**Table of band gap on the k-point mesh and net spin moment per atom for crystals that contain oxygen**

The values in the table are computed ones: the band gap on the k-point mesh and net spin moment per atom of 6 crystals that contain oxygen, from r2SCAN runs in VASP 6.6.1. The crystal structures were relaxed beforehand with PBE+U, a different method from the one used for these values. A gap below 0.1 eV counts as zero. The mean atomic mass in the table is not a result of the calculations but follows directly from the formula.

| crystal | structure | gap on the k-point mesh (eV) | net moment per atom (μB) | mean atomic mass (u) |
|---|---|---|---|---|
| Ca3CoNiO6 | R-3c | 0.00 | 0.27 | 30.35 |
| Fe2CoO4 | spinel | 0.00 | 0.99 | 33.52 |
| Na2TaMn3O8 | P6_3mc | 0.00 | 0.86 | 37.12 |
| VCu3I6O18 | P-1 | 0.25 | 0.07 | 46.11 |
| Ta2Zn2Fe2O9 | C2 | 0.70 | 0.53 | 49.89 |
| Cs2Fe2O3 | I2_13 | 1.79 | 0.00 | 60.79 |

Fe2CoO4 has the largest net spin moment per atom in the table, at 0.99 μB, and Cs2Fe2O3 has the smallest net spin moment per atom, at 0.00 μB. Most crystals with a larger band gap on the k-point mesh show a smaller net spin moment per atom, but this holds as a tendency rather than a rule. The tendency does not hold for Ta2Zn2Fe2O9 and Ca3CoNiO6. The band gap on the k-point mesh of Ta2Zn2Fe2O9 is larger, 0.70 eV compared with 0.00 eV, but its net spin moment per atom, 0.53 μB, is larger than that of Ca3CoNiO6, 0.27 μB.